Crystals that contain mercury compared by transverse speed of sound, longitudinal speed of sound and elastic constant C44

Listed are 8 crystals that contain mercury together with their transverse speed of sound, longitudinal speed of sound and elastic constant C44. The values were calculated in GPAW with r2SCAN+D3(BJ). Unlike the other columns, the mean atomic mass is obtained from the formula alone and not from the calculations.

| crystal | mean atomic mass (u) | transverse speed of sound (km/s) | longitudinal speed of sound (km/s) | C44 (GPa) |
|---|---|---|---|---|
| LiMg2Hg (Heusler) | 64.03 | 2.47 | 4.138 | 57.4 |
| Mg3HgSe2S2 (P3m1) | 61.95 | 2.02 | 4.357 | 14.8 |
| ZnHgSe2 (P6_3mc) | 105.98 | 1.67 | 3.489 | 17.3 |
| HgTe (rock salt) | 164.09 | 1.44 | 2.927 | 17.0 |
| LiHg (CsCl type) | 103.77 | 1.43 | 2.596 | 32.8 |
| HgCdTe2 (P3m1) | 142.05 | 1.41 | 2.975 | 11.1 |
| HgTe (zinc blende) | 164.09 | 1.32 | 2.784 | 20.3 |
| HgSe (zinc blende) | 139.78 | 1.25 | 2.945 | 19.6 |

A tendency can be seen for the transverse speed of sound to be higher in those crystals whose longitudinal speed of sound is higher. An exception is HgSe compared with LiHg: its longitudinal speed of sound is higher, 2.945 km/s against 2.596 km/s, yet its transverse speed of sound, 1.25 km/s, is lower than the 1.43 km/s of LiHg. Another case of this kind concerns HgCdTe2 and HgTe (rock salt). The longitudinal speed of sound of HgCdTe2 is higher, at 2.975 km/s as opposed to 2.927 km/s, while its transverse speed of sound is lower, with 1.41 km/s for HgCdTe2 and 1.44 km/s for HgTe (rock salt). Separating the 3 crystals that contain tellurium from the others gives mean longitudinal speed of sound values of 2.895 km/s and 3.505 km/s respectively. At the upper end of the longitudinal speed of sound values stands Mg3HgSe2S2, with 4.357 km/s. At the lower end stands LiHg, with 2.596 km/s.